**Films that contain oxygen: computed surface energy and mean nearest-neighbour distance**

Below you will find surface energy and mean nearest-neighbour distance of 13 films that contain oxygen. The numbers come from rigid-ion Morse calculations run in LAMMPS 22 Jul 2025.

```
crystal	crystal structure	film	surface energy (J/m²)	mean nearest-neighbour distance (Å)
LiFeO2(001)	I4_1/amd	6.3 Å	2.21	2.00
Mg4ZnO5(001)	Immm	14.9 Å	2.04	2.08
ZnGeO3(11-20)	R3c	10.2 Å	1.95	1.85
SrSnO3(100)	Pnma	8.7 Å	1.71	2.10
TiGeO4(100)	I-4m2	3.7 Å	1.65	1.81
CaAl2O4(010)	P2_1/m	9.4 Å	1.60	1.92
MgSiO3(001)	C2/c	5.0 Å	1.49	1.66
MgGeO3(10-11)	R-3	4.1 Å	1.36	1.87
ZrTiO4(100)	C2/m	10.4 Å	1.27	1.94
Mg3ZnO4(110)	P4/mmm	6.3 Å	1.08	2.10
Mg2Ge3O8(100)	C2/m	14.6 Å	0.94	1.86
Zn2SnO4(010)	Pbam	4.9 Å	0.91	1.92
Cu2O(111)	Pn-3m	9.7 Å	0.72	1.85
```

The surface energy is highest for LiFeO2(001), at 2.21 J/m², and lowest for Cu2O(111), at 0.72 J/m². There is no obvious pattern connecting surface energy with mean nearest-neighbour distance in the table.